Point defects in crystals that contain indium compared by gap between filled and empty levels and maximum atomic spin moment

Using PBE+D4 in VASP 6.6.1, gap between filled and empty levels and maximum atomic spin moment were calculated for 7 point defects in crystals that contain indium, and the table gives the results. The crystal structures were relaxed beforehand with another method, PBE.

```json
[
  {"crystal": "AlInO3", "crystal structure": "Imma", "defect": "16.7% N", "gap between filled and empty levels (eV)": 0.65, "max. spin moment of an atom (μB)": 0.5},
  {"crystal": "InAlN2", "crystal structure": "R3m", "defect": "Al vacancy, cell of 27 atoms", "gap between filled and empty levels (eV)": 0.04, "max. spin moment of an atom (μB)": 0.4},
  {"crystal": "InGaZnO4", "crystal structure": "R3m", "defect": "N-doped, cell of 28 atoms", "gap between filled and empty levels (eV)": 0.00, "max. spin moment of an atom (μB)": 0.4},
  {"crystal": "LuGaIn2O6", "crystal structure": "R3", "defect": "Ga vacancy, cell of 39 atoms", "gap between filled and empty levels (eV)": 0.00, "max. spin moment of an atom (μB)": 0.3},
  {"crystal": "InAgO2", "crystal structure": "R-3m", "defect": "Ag vacancy, cell of 27 atoms", "gap between filled and empty levels (eV)": 0.00, "max. spin moment of an atom (μB)": 0.1},
  {"crystal": "In2TeSe", "crystal structure": "–", "defect": "25% P, sheet", "gap between filled and empty levels (eV)": 0.09, "max. spin moment of an atom (μB)": 0.2},
  {"crystal": "AlGaInN3", "crystal structure": "Cm", "defect": "In vacancy (site 1 of 2), cell of 23 atoms", "gap between filled and empty levels (eV)": 0.10, "max. spin moment of an atom (μB)": 0.5}
]
```

A mean maximum atomic spin moment of 0.5 μB belongs to the 3 crystals that contain aluminium. For the remaining crystals it is 0.2 μB. A tendency is clear: where the gap between filled and empty levels is larger, the maximum atomic spin moment is mostly larger too. Against the trend, the maximum atomic spin moment of In2TeSe with 25% P (0.2 μB) is smaller than that of N-doped InGaZnO4 (0.4 μB), even though the gap between filled and empty levels of In2TeSe with 25% P is larger, 0.09 eV against 0.00 eV.